## Calculated maximum atomic spin moment and density of states near the Fermi level for crystals of four elements

For this report, 10 crystals of four elements were studied. Their maximum atomic spin moment and density of states near the Fermi level, as calculated with vdW-DF-cx in SIESTA 5.4.2, are shown in the table. The mean atomic mass in the table is not a result of the calculations. It follows directly from the formula of each crystal.

| crystal | structure | mean atomic mass (u) | max. spin moment of an atom (μB) | DOS within 0.2 eV of the Fermi level (states/eV per atom) |
|---|---|---|---|---|
| Sr2TaFeO6 | P4/mmm | 50.80 | 3.15 | 0.270 |
| AlFeBi2O6 | C2/m | 59.68 | 2.08 | 0.305 |
| RbVCuN2 | P-4m2 | 45.59 | 0.95 | 0.373 |
| RbMnCuN2 | P-4m2 | 46.39 | 2.87 | 0.454 |
| ScFeBi2O6 | C2/m | 61.48 | 2.24 | 0.477 |
| FeNiP2S6 | C2 | 36.88 | 3.09 | 0.521 |
| FeRuBi2O6 | C2/m | 67.09 | 3.03 | 0.662 |
| HfCoNiSi2 | I-4m2 | 70.46 | 0.00 | 0.750 |
| FeCoNiPd | Pmmm | 69.97 | 2.82 | 0.775 |
| FeCoCuPd | Pmmm | 71.19 | 2.89 | 0.816 |

The highest density of states near the Fermi level is found for FeCoCuPd and the lowest for Sr2TaFeO6, with values of 0.816 states/eV per atom and 0.270 states/eV per atom. There is a general tendency for the density of states near the Fermi level and the mean atomic mass to rise together, so a higher density of states near the Fermi level usually comes with a higher mean atomic mass. FeNiP2S6 departs from this tendency: its density of states near the Fermi level is higher than that of AlFeBi2O6 (0.521 states/eV per atom against 0.305 states/eV per atom), yet its mean atomic mass is lower (36.88 u against 59.68 u). RbVCuN2 and Sr2TaFeO6 also go against the tendency. Although RbVCuN2 has a higher density of states near the Fermi level than Sr2TaFeO6, at 0.373 states/eV per atom versus 0.270 states/eV per atom, the mean atomic mass of RbVCuN2 is lower, with 45.59 u against 50.80 u for Sr2TaFeO6.